## Calculated densities of states near the Fermi level of crystals of space group P3m1

This section reports densities of states near the Fermi level of 15 crystals of space group P3m1, computed with LAK in VASP. The crystal structures had been relaxed with PBEsol before these calculations. The mean atomic mass is not a calculated quantity. It follows directly from the chemical formula.

```
crystal,DOS within 0.2 eV of the Fermi level (states/eV per atom),mean atomic mass (u)
TaGeSnC,0.61,96
InNiAu,0.47,123
InNiAg,0.44,94
InNiCu,0.44,79
ZrHfSiSe6,0.41,86
MnCrTeS,0.41,67
CuAgPdSb,0.38,100
InAuO2,0.37,86
SiPbAs2,0.31,96
Al6CoPt3,0.30,81
Al2GaCu2,0.25,50
Al3NiCu,0.19,41
In2AsN,0.16,80
Cd3SnO4,0.14,65
GaB2SbN2,0.13,40
```

In this table the density of states near the Fermi level is highest for TaGeSnC and lowest for GaB2SbN2, with values of 0.61 states/eV per atom and 0.13 states/eV per atom. The density of states near the Fermi level and the mean atomic mass broadly rise together: a higher density of states near the Fermi level usually comes with a higher mean atomic mass. InNiCu and SiPbAs2 do not follow this tendency. InNiCu has the higher density of states near the Fermi level (0.44 states/eV per atom against 0.31 states/eV per atom), but its mean atomic mass (79 u) is lower than that of SiPbAs2 (96 u).